Calculated formation energy and mean nearest-neighbour distance of crystals that contain carbon

Below, 9 crystals that contain carbon are listed together with their formation energy and mean nearest-neighbour distance. All values were computed in VASP 6.6.1 with PBEsol.

| crystal | formation energy (eV/atom) | mean nearest-neighbour distance (Å) |
|---|---|---|
| SiSn3C4 (P3m1) | 0.7632 | 1.9892 |
| Ta3NbSi4C8 (I-4m2) | 0.2180 | 1.9613 |
| Si7Ge2C (R3m) | 0.2129 | 2.2302 |
| Ta3Si3C5 (Cm) | 0.0466 | 1.9297 |
| Nb3P2C (R32) | −0.6238 | 2.4133 |
| Ta4Nb3C7 (R3m) | −0.6608 | 2.2181 |
| TaNbW2C2N2 (Pmm2) | −0.7677 | 2.1974 |
| Ti2NbCN2 (P-3m1) | −1.3927 | 2.1393 |
| SrCaH4C2Cl2O6 (Cm) | −1.7572 | 1.4211 |

The largest mean nearest-neighbour distance in the table belongs to Nb3P2C (2.4133 Å), the smallest mean nearest-neighbour distance to SrCaH4C2Cl2O6 (1.4211 Å). A comparison of the formation energy and mean nearest-neighbour distance columns reveals no consistent trend.